Crystals that contain silver and their minimum direct gap and effective hole mass

Below are minimum direct gap and effective hole mass of 8 crystals that contain silver, calculated with PBEsol using VASP.

| crystal | minimum direct gap (eV) | hole mass (mₑ) |
|---|---|---|
| SrAgPO4 (Cmcm) | 2.7 | 1.5 |
| LiAg2BrCl2 (P3m1) | 1.7 | 0.8 |
| Ag3PO3 (R3c) | 1.4 | 0.6 |
| Tl2Ag2SnS4 (Ibam) | 1.3 | 0.9 |
| LiCdAgSiSe4 (I-4) | 1.2 | 0.9 |
| LiAgH2 (R-3m) | 0.7 | 0.1 |
| ZnAg2SiTe4 (I-4) | 0.6 | 0.2 |
| SrAg2Se2 (P-3m1) | 0.4 | 0.2 |

Effective hole mass ranges from 0.1 mₑ for LiAgH2 up to 1.5 mₑ for SrAgPO4. As a rule, the entries with a larger minimum direct gap are also those with a larger effective hole mass. Ag3PO3 and LiCdAgSiSe4 go against this: Ag3PO3 has the larger minimum direct gap of the two (1.4 eV against 1.2 eV), yet its effective hole mass is smaller, 0.6 mₑ against 0.9 mₑ.